### Computed effective electron mass and band gap of crystals of space group Cmcm

The table below collects the effective electron mass and band gap of 12 crystals of space group Cmcm, all of which were calculated at the r2SCAN+rVV10 level with VASP 6.6.1.

```
crystal  electron mass (mₑ)  band gap (eV)
GaIn2N3               0.080           0.51
ZnS                   0.499           0.62
PbTe                  0.203           0.87
InB2N3                0.486           1.07
B3PN2                 0.613           1.08
PbS                   0.244           1.34
Pb3TeO6               0.540           1.39
Pb3SeO6               0.572           2.40
Sn3SO6                1.393           2.74
GaB2N3                0.520           2.89
Ge3SO6                0.765           3.19
MgS                   0.517           3.40
```

At one end of the range of band gaps stands MgS with 3.40 eV, at the other GaIn2N3 with 0.51 eV. On the whole, the effective electron mass and the band gap rise together: where the effective electron mass is larger, the band gap is usually larger too. A counterexample is provided by B3PN2, whose effective electron mass is larger than that of MgS (0.613 mₑ against 0.517 mₑ) while its band gap is smaller (1.08 eV against 3.40 eV).